Calculations with r2SCAN in VASP give the effective electron mass and mean nearest-neighbour distance of the 15 crystals that contain germanium collected in the table. The mean atomic mass is not a result of the calculations. It follows directly from the chemical formula.

| crystal | structure | mean atomic mass (u) | electron mass (mₑ) | mean nearest-neighbour distance (Å) |
|---|---|---|---|---|
| MgGeSbAs | P-4 | 73.40 | 0.10 | 2.5689 |
| ZrGe5N8 | R-3m | 40.46 | 0.18 | 1.9462 |
| MnGeO3 | R3c | 35.11 | 0.26 | 1.9199 |
| ZnCdSiGeO6 | Pc | 37.45 | 0.27 | 1.8760 |
| Si8Ge3Sn | C2 | 46.77 | 0.28 | 2.3987 |
| SiGe2SnO8 | Imm2 | 35.00 | 0.28 | 1.8442 |
| Ge7C5 | R3 | 47.37 | 0.33 | 1.8595 |
| Mg2Zn2SiGeO8 | Cm | 29.15 | 0.36 | 1.8052 |
| MgGeCS | Pmm2 | 35.25 | 0.38 | 2.1025 |
| ZrSiGeSnO8 | I-4m2 | 36.55 | 0.43 | 1.7597 |
| SiGeO4 | P1 | 27.45 | 0.58 | 1.6472 |
| SiGeO4 | Pc | 27.45 | 0.59 | 1.6585 |
| Hf2SiGeO8 | P2/c | 48.81 | 0.63 | 1.7511 |
| Hf3GeO8 | P312 | 61.34 | 0.68 | 1.8502 |
| Ti2SiGeO8 | I-4m2 | 27.04 | 3.59 | 1.7286 |

Crystals with a larger mean nearest-neighbour distance mostly have a smaller effective electron mass. Compare MgGeCS with SiGe2SnO8. The mean nearest-neighbour distance of MgGeCS is 2.1025 Å, that of SiGe2SnO8 1.8442 Å, and yet the effective electron mass of MgGeCS (0.38 mₑ) is larger than that of SiGe2SnO8 (0.28 mₑ).

The mean nearest-neighbour distance of ZrSiGeSnO8 (1.7597 Å) is close to that of Ti2SiGeO8 (1.7286 Å). Their effective electron mass, however, differs clearly: 0.43 mₑ against 3.59 mₑ. Looking down the column for mean nearest-neighbour distance, we find the largest value for MgGeSbAs (2.5689 Å) and the smallest for SiGeO4 (P1) (1.6472 Å).